# Density of states near the Fermi level, maximum shift of a host atom and outward shift of the neighbours of point defects in crystals that contain strontium

The table below lists the density of states near the Fermi level, maximum shift of a host atom and outward shift of the neighbours of 11 point defects in crystals that contain strontium, all calculated with r2SCAN in the unnamed code.

| crystal | crystal structure | defect | DOS within 0.4 eV of the Fermi level (states/eV per atom) | max. shift of a host atom (Å) | mean outward shift of neighbours (Å) |
|---|---|---|---|---|---|
| Ba2Sr7 | P-3m1 | Ba vacancy, cell of 35 atoms | 1.45 | 0.2 | -0.20 |
| BaSrTa2O6 | P4/mmm | O vacancy (site 2 of 3), cell of 29 atoms | 0.29 | 0.1 | -0.11 |
| SrAu5 | P6/mmm | Au vacancy (8-fold site), cell of 53 atoms | 0.33 | 0.1 | -0.08 |
| SrCu4As2 | R-3m | Cu vacancy (next to 4 As and 6 Cu), cell of 27 atoms | 0.21 | 0.2 | -0.07 |
| SrCu2Sb2 | P4/nmm | Cu vacancy (5-fold site), cell of 29 atoms | 0.32 | 0.1 | -0.04 |
| SrCaCu2P2 | P-3m1 | Ca vacancy, cell of 23 atoms | 0.21 | 0.1 | -0.03 |
| SrGa2NiPt | P4/nmm | Ni-on-Ga antisite (4-fold site), cell of 30 atoms | 0.53 | 0.1 | 0.01 |
| Sr2AlMoO6 | Fm-3m | Al vacancy, cell of 39 atoms | 0.14 | 0.1 | 0.13 |
| SrCu2O3 | Cmmm | Sr vacancy, cell of 35 atoms | 0.28 | 0.2 | 0.14 |
| Sr2Fe2Se2OF2 | I4/mmm | Sr vacancy, cell of 35 atoms | 0.23 | 0.2 | 0.23 |
| Sr3NbAl2O9 | P-3m1 | Sr-on-Al antisite, cell of 45 atoms | 0.36 | 0.6 | 0.26 |

In terms of density of states near the Fermi level, the table spans from the Al vacancy in Sr2AlMoO6, at 0.14 states/eV per atom, up to the Ba vacancy in Ba2Sr7, at 1.45 states/eV per atom. The density of states near the Fermi level does not follow the outward shift of the neighbours in any recognizable way across these crystals.